Calculations with WC in Quantum ESPRESSO provided the band gaps for the 8 crystals of space group I4_1/amd in the following table. Before these calculations, all structures had been relaxed with PBEsol. No calculation is needed for the mean atomic mass, which is determined by the formula.

| crystal | mean atomic mass (u) | band gap (eV) |
|---|---|---|
| GeO2 | 34.9 | 2.30 |
| ZrTaC2 | 74.0 | 0.00 |
| ZrTiC2 | 40.8 | 0.00 |
| V2N | 38.6 | 0.00 |
| TiO2 | 26.6 | 2.11 |
| ScAlN2 | 25.0 | 0.89 |
| NbO2 | 41.6 | 0.00 |
| LiInO2 | 38.4 | 1.91 |

Crystals with a larger band gap mostly have a lower mean atomic mass. One case against the tendency: GeO2, with a larger band gap than ScAlN2 (2.30 eV against 0.89 eV), has a mean atomic mass of 34.9 u, which is higher than the 25.0 u of ScAlN2. Split by whether they contain oxygen, the crystals give mean values of band gap of 1.58 eV for the 4 that do and 0.22 eV for those that do not.